The band gap, density and lattice parameter a shown in the table for 9 crystals of space group R32 are not measured but computed, using PW91 as implemented in VASP. The column for mean atomic mass stands apart from the rest, because it is determined by the formula rather than obtained from the calculations.

| crystal | band gap (eV) | density (g/cm³) | a (Å) | mean atomic mass (u) |
|---|---|---|---|---|
| SrAl2B2O7 | 4.710 | 2.670 | 4.9366 | 22.93 |
| Au5Sn | 0.000 | 16.066 | 5.1854 | 183.93 |
| Y2TiGeO6 | 0.821 | 4.500 | 5.7552 | 39.43 |
| Y2TiSnO6 | 0.907 | 4.876 | 5.8463 | 44.04 |
| SrY2TiO6 | 2.150 | 4.489 | 5.8713 | 40.93 |
| Y2TiPbO6 | 1.434 | 5.770 | 5.8793 | 52.89 |
| SrAl2B2S7 | 2.424 | 1.977 | 6.0298 | 32.30 |
| Si5Sn | 0.000 | 3.960 | 6.0855 | 43.19 |
| SrAl2B2Se7 | 1.860 | 3.108 | 6.3720 | 59.67 |

The density ranges from 1.977 g/cm³ for SrAl2B2S7 up to 16.066 g/cm³ for Au5Sn, so these two crystals mark the lowest and the highest density in the table. As a tendency, the crystals whose density is higher show a smaller band gap, even if a few do not fit. A counterexample is provided by Y2TiPbO6, whose density of 5.770 g/cm³ is higher than the 3.960 g/cm³ of Si5Sn, while its band gap (1.434 eV) is nevertheless larger than the 0.000 eV of Si5Sn. No simple group trend appears in SrAl2B2O7 2.670 g/cm³, SrAl2B2S7 1.977 g/cm³, SrAl2B2Se7 3.108 g/cm³: as one element moves down its group, the density goes up at some steps and down at others.